The change in volume per atom and distance to the site's neighbours given here for 20 point defects in crystals that contain carbon are computed values. They come from PBE calculations carried out with GPAW 26.7.0.

| crystal | crystal structure | defect | change in volume (%) | mean distance to neighbours (Å) |
|---|---|---|---|---|
| SiGe2C | P3m1 | Ga-doped, cell of 36 atoms | -0.57 | 2.031 |
| Si4GeC3 | P-43m | Sb-doped, cell of 32 atoms | 5.70 | 2.498 |
| Si2Ge2SnC | P3m1 | Al-doped, cell of 36 atoms | -2.01 | 1.958 |
| NbSiC2 | P3m1 | 11.1% Bi | 3.70 | 2.357 |
| Ta2VC3 | I4/mmm | 25% Nb | -0.09 | 2.208 |
| BaCd2TeC | P3m1 | I-doped, cell of 30 atoms | 1.83 | 3.465 |
| Si6SnC | P-42m | 8.33% In | 3.61 | 2.556 |
| TaSiC2 | P3m1 | 16.7% V | -1.86 | 1.975 |
| SnGeSiC | P3m1 | 25% B | 1.04 | 1.980 |
| Ti3AlC2 | P6_3/mmc | 25% P | 6.53 | 2.439 |
| Al2CS | R3m | Cl-doped, cell of 28 atoms | 0.45 | 2.555 |
| Si5Ge2SnC4 | P3m1 | 5% Ga | 0.59 | 2.153 |
| Hf2Nb4C5 | C2 | V-doped, cell of 33 atoms | -0.92 | 2.168 |
| ZrNbC2 | R-3m | 14.3% Sc | -0.36 | 2.323 |
| SiC | zinc blende | Al-doped, cell of 54 atoms | 0.61 | 1.988 |
| Ti2CN | P4/mmm | 25% O | 0.40 | 2.198 |
| In2CS | R3m | Zn-doped, cell of 28 atoms | -2.22 | 2.012 |
| TaNbCN | P3m1 | 25% F, −2.4% biaxial strain in the (0001) plane | 2.17 | 2.437 |
| Hf3Nb3C5 | Cm | 20% B | 1.64 | 2.306 |
| HfTi2Si3C6 | P31m | 5.56% B | 0.76 | 2.081 |

Sorting by change in volume per atom roughly sorts the crystals by distance to the site's neighbours as well. Where the change in volume per atom is larger, the distance to the site's neighbours is usually larger. An example against the trend is SnGeSiC with 25% B. Its change in volume per atom of 1.04 % exceeds the -0.36 % of ZrNbC2 with 14.3% Sc. Its distance to the site's neighbours of 1.980 Å is nonetheless smaller than that of ZrNbC2 with 14.3% Sc, which is 2.323 Å.